# Crystals of space group Pnma that contain sulfur: band gaps

The band gaps given here for 9 crystals of space group Pnma that contain sulfur were obtained by calculation, using PBEsol as implemented in GPAW. The calculations use structures that had first been relaxed with PBE. The mean atomic mass needs no calculation. It is given by the formula of each crystal. With PBEsol, calculated band gaps tend to be smaller than the measured values.

| crystal | band gap (eV) | mean atomic mass (u) |
|---|---|---|
| SnS | 0.85 | 75.38 |
| HfSO5 | 4.10 | 41.51 |
| Sc2PbS4 | 1.55 | 60.76 |
| AuAsS | 0.00 | 101.32 |
| AgBiS | 0.00 | 116.30 |
| CuAsS | 0.00 | 56.84 |
| PbSnS3 | 0.98 | 84.42 |
| TiSO5 | 2.16 | 22.85 |
| CdSbS2Cl | 1.54 | 66.75 |

Looking at the band gap and the mean atomic mass side by side, one tends to fall as the other rises. Not every pair follows the trend. PbSnS3, whose band gap is larger than that of CuAsS (0.98 eV versus 0.00 eV), has a mean atomic mass of 84.42 u, which is higher than the 56.84 u found for CuAsS.